Table of minimum optical phonon frequency, maximum zone-centre phonon frequency without LO shift and volume per atom for crystals that contain gallium

The minimum optical phonon frequency, maximum zone-centre phonon frequency without LO shift and volume per atom of 8 crystals that contain gallium were calculated with PBE, using ABINIT, and are collected in the table. The mean atomic mass needs no calculation beyond the formula itself.

| crystal | min. optical phonon at Γ (cm⁻¹) | mean atomic mass (u) | max. phonon at Γ, no LO shift (cm⁻¹) | volume per atom (Å³) |
|---|---|---|---|---|
| GaSb (wurtzite) | 37.79 | 96 | 211.52 | 30.0 |
| GaAlSb2 (R3m) | 45.20 | 85 | 305.67 | 30.1 |
| GaInSbP (P3m1) | 46.07 | 84 | 312.82 | 28.2 |
| GaInSbP (Pmm2) | 49.82 | 84 | 287.64 | 28.1 |
| SrGaSnH (P3m1) | 96.53 | 69 | 1155.91 | 22.6 |
| SrGaGeH (P3m1) | 108.79 | 58 | 1095.88 | 19.7 |
| ScGa2InO6 (R3) | 132.93 | 40 | 621.71 | 11.3 |
| AlGaPN (R3m) | 116.55 | 35 | 653.68 | 16.0 |

On the whole, the volume per atom is smaller where the minimum optical phonon frequency is higher. Compare GaAlSb2 with GaSb: the minimum optical phonon frequency is 45.20 cm⁻¹ and 37.79 cm⁻¹ respectively, so GaAlSb2 has the higher minimum optical phonon frequency, yet its volume per atom is larger (30.1 Å³ against 30.0 Å³). Splitting the table, the 4 crystals that contain antimony average 29.1 Å³ in volume per atom, while the others average 17.4 Å³.